# A table of distance to the site's neighbours and change in volume per atom for silicon-doped crystals

The table below collects the distance to the site's neighbours and change in volume per atom for 9 silicon-doped crystals, computed with SevenNet-l3i5 in SevenNet 0.13.0.

```
crystal    crystal structure                                                                defect  mean distance to neighbours (Å)  change in volume (%)
ZrHfGe2O8                I-4                                            Si-doped, cell of 24 atoms                            1.683                 −1.62
AlGa5PN5                  R3                                            Si-doped, cell of 24 atoms                            1.885                 −0.84
AlInSbP                   Cm                                            Si-doped, cell of 24 atoms                            2.445                 −0.40
NbAl6Mo               P4/mmm                                            Si-doped, cell of 32 atoms                            2.739                 −0.32
AlIn3N4                 P3m1                                            Si-doped, cell of 32 atoms                            1.862                 −0.14
CuAg2PSe4                I-4                                            Si-doped, cell of 40 atoms                            2.316                  0.14
Ta2O5                   Cmmm                                            Si-doped, cell of 28 atoms                            1.750                  1.89
InAlN2                    Cm   Si-doped, +1% biaxial strain in the (10-10) plane, cell of 32 atoms                            2.413                  2.50
ZnGeN2                   R3m  Si-doped, −0.8% biaxial strain in the (0001) plane, cell of 28 atoms                            2.257                  2.98
```

Nothing in the table has a change in volume per atom above that of Si-doped ZnGeN2, 2.98 %, or below that of Si-doped ZrHfGe2O8, −1.62 %. Sorting these crystals by distance to the site's neighbours tells us nothing clear about their change in volume per atom.